**Calculated electron affinity, band gap and ionisation energy for films that contain oxygen**

The table lists electron affinity, band gap and ionisation energy for 11 films that contain oxygen. All values are calculated with r2SCAN+D4 in VASP. Prior structure relaxation: PBEsol.

| crystal | crystal structure | film | electron affinity (eV) | band gap (eV) | ionisation energy (eV) |
|---|---|---|---|---|---|
| Mg2ZnO3(10-10) | P-3m1 | 10.4 Å | 3.7 | 0.353 | 4.02 |
| CdO(11-20) | wurtzite | 7.3 Å | 5.1 | 1.017 | 6.14 |
| In2O3(0001) | R-3c | 9.7 Å | 4.8 | 1.963 | 6.78 |
| Bi2SeO2(101) | I4/mmm | 3.7 Å | 3.3 | 1.976 | 5.26 |
| TeO2(101) | P4_32_12 | 8.1 Å | 3.6 | 2.659 | 6.28 |
| SiO2(100) | P4_12_12 | 10.1 Å | 4.5 | 2.839 | 7.32 |
| LiGaO2(11-20) | R-3m | 8.7 Å | 3.1 | 3.173 | 6.24 |
| CdBiBrO2(010) | P2_1/m | 8.4 Å | 3.2 | 3.321 | 6.55 |
| Al2O3(001) | C2/m | 16.4 Å | 3.3 | 3.584 | 6.90 |
| LiAlO2(11-20) | R-3m | 8.4 Å | 1.9 | 4.162 | 6.09 |
| BeO(11-20) | wurtzite | 10.8 Å | 0.9 | 6.851 | 7.71 |

BeO(11-20) has the largest band gap (6.851 eV), and Mg2ZnO3(10-10) has the smallest band gap (0.353 eV). Mostly, a crystal with a larger band gap has a smaller electron affinity. For In2O3(0001) the band gap is larger than for Mg2ZnO3(10-10) (1.963 eV, 0.353 eV), but the electron affinity is larger (4.8 eV, 3.7 eV). The tendency also fails for SiO2(100) and Bi2SeO2(101): with a larger band gap than Bi2SeO2(101) (2.839 eV against 1.976 eV), SiO2(100) still has a larger electron affinity (4.5 eV against 3.3 eV).